In the following table, 14 point defects in crystals that contain aluminium are compared by their outward shift of the neighbours and maximum shift of a host atom. These values come from calculations with CHGNet 0.3.0 in the chgnet package.

```
crystal     crystal structure                                                defect  mean outward shift of neighbours (Å)  max. shift of a host atom (Å)
Al                        hcp                          Al vacancy, cell of 71 atoms                                 -0.05                            0.1
AlIr                CsCl type                   Al-on-Ir antisite, cell of 32 atoms                                  0.08                            0.1
AlGa3O6                    Cm     Al-on-Ga antisite (site 1 of 3), cell of 30 atoms                                 -0.07                            0.1
Sc2Al2InN5                R3m     Sc-on-Al antisite (site 2 of 2), cell of 40 atoms                                  0.08                            0.1
Al7GaP8                   R3m             P vacancy (site 3 of 8), cell of 47 atoms                                  0.10                            0.1
MnAl2O4                spinel                          Mn vacancy, cell of 27 atoms                                  0.07                            0.1
AlFeBi2O6                  R3            Bi vacancy (site 2 of 2), cell of 39 atoms                                  0.15                            0.2
Al8As5P3                   Pm            As vacancy (site 2 of 5), cell of 31 atoms                                  0.25                            0.3
AlInP2                    R3m   P vacancy (next to 3 Al and 1 In), cell of 27 atoms                                  0.08                            0.4
Al3As2P                  P3m1            Al vacancy (site 1 of 6), cell of 35 atoms                                 -0.15                            0.4
AlGa2As2P                  Pm            Ga vacancy (site 2 of 4), cell of 23 atoms                                 -0.31                            0.4
AlIn2As3                 P3m1  As vacancy (next to 3 Al and 1 In), cell of 23 atoms                                  0.18                            0.5
Y2Sc2AlPN4               Imm2            Sc vacancy (6-fold site), cell of 29 atoms                                  0.01                            0.5
GaAlAs2                  P3m1            Al vacancy (site 3 of 3), cell of 35 atoms                                 -0.38                            0.6
```

The outward shift of the neighbours ranges from -0.38 Å for the Al vacancy in GaAlAs2 up to 0.25 Å for the As vacancy in Al8As5P3. The maximum shift of a host atom and the outward shift of the neighbours do not seem to be related in any clear way for these crystals. The mean outward shift of the neighbours is -0.17 Å for the 4 crystals that contain gallium and 0.07 Å for the others.